**Calculated distance to the site's neighbours, maximum gap near the Fermi level, maximum atomic spin moment and change in volume per atom of point defects in crystals that contain nitrogen**

The table below gives the distance to the site's neighbours, maximum gap near the Fermi level, maximum atomic spin moment and change in volume per atom of 15 point defects in crystals that contain nitrogen. I calculated all values with r2SCAN in the unnamed plane-wave code.

| crystal | crystal structure | defect | mean distance to neighbours (Å) | max. gap near the Fermi level (eV) | max. spin moment of an atom (μB) | change in volume (%) |
|---|---|---|---|---|---|---|
| MgSiN2 | Pna2_1 | Mn-doped, cell of 32 atoms | 2.11 | 3.2 | 4.137 | 0.3 |
| Mg2PN3 | Cmc2_1 | Mn-doped, cell of 48 atoms | 2.12 | 2.9 | 4.132 | 0.3 |
| Ga3AlN4 | Cm | Fe-doped, cell of 32 atoms | 1.96 | 1.6 | 3.603 | 0.2 |
| Li2MnN2 | P-3m1 | 4.17% C | 2.01 | 0.7 | 2.674 | 0.5 |
| Hf3N4 | I-43d | Cr-doped, cell of 28 atoms | 2.30 | 0.6 | 2.031 | -0.4 |
| CuPN2 | I-42d | Ni-doped, cell of 64 atoms | 2.08 | 1.3 | 0.886 | -0.1 |
| SiN2 | Pa-3 | Co-doped, cell of 48 atoms | 1.92 | 2.6 | 0.803 | 0.4 |
| AlN | wurtzite | Li-doped, cell of 72 atoms | 2.06 | 4.1 | 0.460 | 0.5 |
| Li2PNO2 | Cmc2_1 | Si-doped, cell of 36 atoms | 1.67 | 5.6 | 0.438 | 1.6 |
| Si5GeN8 | Pm | 20% Ga | 1.86 | 3.8 | 0.402 | 4.8 |
| Al2InN3 | Cm | C-doped, cell of 36 atoms | 2.02 | 0.9 | 0.342 | 0.8 |
| Si2N2O | Cmc2_1 | Au-doped, cell of 40 atoms | 2.05 | 3.6 | 0.259 | 1.4 |
| Si3N4 | P31c | In-doped, cell of 28 atoms | 2.04 | 4.3 | 0.219 | 4.9 |
| MgGeN2 | Pna2_1 | Ga-doped, cell of 32 atoms | 1.93 | 3.1 | 0.190 | 0.6 |
| Al3BN4 | Cmc2_1 | Zn-doped, cell of 48 atoms | 1.97 | 4.0 | 0.125 | 0.5 |

Mn-doped MgSiN2 has the largest maximum atomic spin moment in the table, at 4.137 μB, while Zn-doped Al3BN4 has the smallest, at 0.125 μB. The table shows a general trend of smaller maximum atomic spin moments in crystals with larger changes in volume per atom. Compared with Zn-doped Al3BN4, Si-doped Li2PNO2 has a larger change in volume per atom, 1.6 % against 0.5 %. Its maximum atomic spin moment, however, is larger: 0.438 μB for Si-doped Li2PNO2 and 0.125 μB for Zn-doped Al3BN4. Taking the 3 crystals that contain magnesium as a group, I obtain a mean maximum atomic spin moment of 2.820 μB, against 1.020 μB for all other entries.